**Films with (001) faces: ionisation energy and band gap**

Below are the ionisation energy and band gap of 11 films with (001) faces. They were calculated with PW91. The program was GPAW. Before these calculations, the structures were relaxed with another method. That method was PBE.

| crystal | crystal structure | film | ionisation energy (eV) | band gap (eV) |
|---|---|---|---|---|
| BaWO4(001) | I4_1/a | 9.7 Å | 7.01 | 4.478 |
| SiO2(001) | P4_2/mnm | 5.4 Å | 7.93 | 4.168 |
| MgO(001) | rock salt | 17.0 Å | 5.28 | 3.634 |
| ZnF2(001) | rutile | 7.9 Å | 7.76 | 3.520 |
| HfO2(001) | rutile | 8.1 Å | 5.27 | 3.155 |
| NaLuO2(001) | I4_1/amd | 5.0 Å | 4.55 | 2.744 |
| NbInO4(001) | P2/c | 5.2 Å | 6.99 | 2.314 |
| Ag2CO3(001) | P2_1/m | 5.0 Å | 5.81 | 1.478 |
| WSBr(001) | F-43m | 10.1 Å | 4.67 | 0.719 |
| Co2SbAsS2(001) | P2_1 | 11.5 Å | 4.85 | 0.240 |
| Sc2AlN3(001) | I4/mmm | 13.1 Å | 3.14 | 0.193 |

No crystal in the table has an ionisation energy above that of SiO2(001), which is 7.93 eV. None has an ionisation energy below that of Sc2AlN3(001), which is 3.14 eV. Crystals with a higher ionisation energy mostly have a larger band gap as well. NbInO4(001) and MgO(001) form an exception. NbInO4(001) has the higher ionisation energy of the two, with 6.99 eV against 5.28 eV. Its band gap, however, is smaller, with 2.314 eV against 3.634 eV. Ag2CO3(001) and HfO2(001) form another exception. Ag2CO3(001) has the higher ionisation energy, at 5.81 eV against 5.27 eV. Yet its band gap is smaller, at 1.478 eV against 3.155 eV. BaWO4(001) and NbInO4(001) have nearly the same ionisation energy, 7.01 eV and 6.99 eV. Their band gap differs clearly, with 4.478 eV against 2.314 eV.